Calculations with PBE, run in ABINIT 10.8.3, supply the formation energy and band gap of the 10 crystals that contain magnesium in the table. Unlike the other columns, the mean atomic mass needs no calculation, since the formula fixes it.

```
crystal,structure,formation energy (eV/atom),mean atomic mass (u),band gap (eV)
MgO,Pm-3n,-2.5381,20.2,2.919
MgCuN,half-Heusler,0.0237,34.0,0.000
Mg2SiSnN4,Pc,-0.7081,31.4,2.148
MgTl2C2,P-3m1,1.2715,91.4,0.000
Mg2HfTiO6,P4/mmm,-2.5120,37.1,0.642
Mg2TiSnO6,R3,-2.4562,31.1,3.083
MgAl4,R-3m,0.0196,26.4,0.000
MgAuN,half-Heusler,0.3669,78.4,0.000
MgHgTeSe,Pmm2,-0.6005,107.9,0.381
MgZn4GaOs2,R-3m,0.1999,92.0,0.000
```

Averaged over the 3 crystals that contain oxygen, the band gap comes to 2.215 eV, compared with 0.361 eV for the rest. Crystals with a larger band gap tend to have a lower formation energy. One exception involves Mg2SiSnN4 and Mg2HfTiO6. Although Mg2SiSnN4 has the larger band gap, with 2.148 eV against 0.642 eV, its formation energy of -0.7081 eV/atom is higher than that of Mg2HfTiO6, -2.5120 eV/atom. The band gaps from PBE usually fall below the measured ones.